# Reading a table of films that contain phosphorus: ionisation energy and electron affinity

Here 8 films that contain phosphorus are set out with their ionisation energy and electron affinity. None of these figures is measured: each was computed with PBE in VASP 6.6.1. It should be borne in mind that the atomic positions and cell shapes come from a prior relaxation with PBEsol.

| crystal | crystal structure | film | ionisation energy (eV) | electron affinity (eV) |
|---|---|---|---|---|
| CdGeAsP(11-20) | R3m | 4.1 Å | 5.4 | 4.30 |
| GaInP2(110) | I-42d | 8.0 Å | 5.3 | 3.98 |
| Al5As2P3(100) | Imm2 | 3.9 Å | 5.9 | 3.73 |
| Mg3P2(11-20) | P-3m1 | 8.3 Å | 4.3 | 3.40 |
| Cd2P3I(001) | C2/c | 11.1 Å | 4.9 | 4.83 |
| AlIn2SbP2(010) | Imm2 | 8.5 Å | 4.6 | 4.02 |
| Al2Ga3P4N(11-20) | R3m | 3.7 Å | 5.9 | 3.57 |
| InP(110) | zinc blende | 12.5 Å | 5.2 | 4.04 |

Of all the crystals listed, Cd2P3I(001) has the largest electron affinity (4.83 eV) and Mg3P2(11-20) the smallest (3.40 eV). No clear tendency links the ionisation energies to the electron affinities of these crystals.